Here are 9 point defects in crystals that contain germanium with their outward shift of the neighbours and maximum shift of a host atom, calculated with GFN1-xTB using tblite.

```
crystal   crystal structure                                                                       defect  mean outward shift of neighbours (Å)  max. shift of a host atom (Å)
Ge3Sn                  P3m1                                   Sn vacancy (site 2 of 2), cell of 31 atoms                                -0.562                          0.722
Si4Ge3Sn               P3m1                         Si vacancy (next to 1 Ge and 3 Sn), cell of 31 atoms                                -0.480                          0.591
Si2GeSn                 R3m                                          Ge-on-Sn antisite, cell of 52 atoms                                -0.145                          0.174
Si3Ge5                 P3m1                                   Ge vacancy (site 3 of 5), cell of 31 atoms                                -0.097                          0.143
Si2Ge                 P-3m1  Si-on-Ge antisite, +1% biaxial strain in the (0001) plane, cell of 24 atoms                                -0.045                          0.048
Si2Ge3Sn                 Cm                            Si-on-Ge antisite (site 1 of 6), cell of 24 atoms                                -0.044                          0.055
SiGe7                  Pmm2          Si vacancy, +3% biaxial strain in the (100) plane, cell of 31 atoms                                -0.033                          0.058
Si3Ge7                  R3m                            Ge-on-Si antisite (site 3 of 3), cell of 40 atoms                                 0.032                          0.047
GeSn                   R-3m                                          Sn-on-Ge antisite, cell of 28 atoms                                 0.159                          0.162
```

Looking at maximum shift of a host atom, the Sn vacancy in Ge3Sn comes out highest at 0.722 Å and the Ge-on-Si antisite in Si3Ge7 lowest at 0.047 Å. There is a tendency for a larger maximum shift of a host atom to come with a smaller outward shift of the neighbours. Compare the Sn-on-Ge antisite in GeSn with the Si-on-Ge antisite in Si2Ge. The maximum shift of a host atom of the Sn-on-Ge antisite in GeSn is larger (0.162 Å against 0.048 Å), and still its outward shift of the neighbours of 0.159 Å is larger than that of the Si-on-Ge antisite in Si2Ge, which is -0.045 Å. The 5 crystals that contain tin have a mean maximum shift of a host atom of 0.341 Å, and the others one of 0.074 Å.